Electron affinity, minimum direct gap and mean nearest-neighbour distance across a set of films with (11-20) faces that contain oxygen

The table below lists the calculated electron affinity, minimum direct gap and mean nearest-neighbour distance of 14 films with (11-20) faces that contain oxygen, obtained with PBEsol in the unnamed code.

```
crystal	crystal structure	film	electron affinity (eV)	minimum direct gap (eV)	mean nearest-neighbour distance (Å)
SrTa2O6(11-20)	P-31m	10.6 Å	3.489	4.21	1.973
KBrO3(11-20)	–	12 Å, O at the surface	2.518	4.01	1.886
YAlO3(11-20)	R-3c	7.9 Å	2.493	4.01	1.928
RbSrCO3F(11-20)	P-6m2	5.3 Å	1.572	3.64	1.840
LiAlO2(11-20)	R-3m	8.4 Å	2.296	3.57	1.876
TiO2(11-20)	P6_222	12.4 Å	4.086	3.23	1.813
Al2O3(11-20)	R3m	4.5 Å	3.524	3.11	1.771
NaAlO2(11-20)	R-3m	7.2 Å	2.026	2.86	1.962
MgZn3O4(11-20)	R3m	4.8 Å	3.884	1.80	1.883
SrBiSbO6(11-20)	P312	10.9 Å	5.891	1.17	2.041
TiAlBi2O6(11-20)	R-3	11.1 Å	3.658	1.05	1.936
NaBiO3(11-20)	R-3	11.2 Å	5.993	0.92	2.123
Mg3ZnO4(11-20)	R-3m	4.5 Å	3.647	0.69	2.033
Ag6TeO6(11-20)	R-3	10.3 Å	4.865	0.47	2.038
```

Broadly, crystals with a larger minimum direct gap tend to have a smaller electron affinity. Not every crystal follows this pattern. Compare SrTa2O6(11-20) and NaAlO2(11-20), whose minimum direct gap values are 4.21 eV and 2.86 eV, respectively. Although the minimum direct gap of SrTa2O6(11-20) is larger, its electron affinity (3.489 eV) is larger than that of NaAlO2(11-20) (2.026 eV).